This table holds calculated mean nearest-neighbour distance, formation energy and density for 11 crystals that contain niobium. The method is LDA, and the program is SIESTA 5.4.2.

| crystal | mean nearest-neighbour distance (Å) | formation energy (eV/atom) | density (g/cm³) |
|---|---|---|---|
| TaNbAl6 (C2/m) | 2.6794 | −0.391 | 5.941 |
| NbAlRu2 (P4/mmm) | 2.6280 | −0.561 | 9.450 |
| TaNbSe8 (P422) | 2.6041 | −0.552 | 6.802 |
| TaNbMo2As8 (Cm) | 2.5657 | −0.403 | 8.619 |
| NbSe2F (P4/mmm) | 2.2367 | −1.251 | 4.583 |
| Hf2NbMoC4 (Cmm2) | 2.2064 | −0.196 | 10.704 |
| TaNbC (P-3m1) | 2.1656 | −0.603 | 11.770 |
| Nb2WCN2 (Immm) | 2.1564 | −0.965 | 10.904 |
| Na2TaNbO6 (P4/m) | 2.0621 | −2.970 | 5.986 |
| NaNb2CuO6 (R3) | 1.9615 | −2.638 | 5.539 |
| TaNbSbAsO10 (Amm2) | 1.8255 | −2.119 | 4.894 |

Mean nearest-neighbour distance ranges from 1.8255 Å for TaNbSbAsO10 to 2.6794 Å for TaNbAl6. As mean nearest-neighbour distance rises, formation energy mostly rises too. NbAlRu2 and Hf2NbMoC4 break the pattern. The mean nearest-neighbour distance of NbAlRu2 is larger (2.6280 Å against 2.2064 Å), but its formation energy is lower (−0.561 eV/atom against −0.196 eV/atom). Such calculations say nothing about whether every one of these crystals can be made, and some have been described only on paper.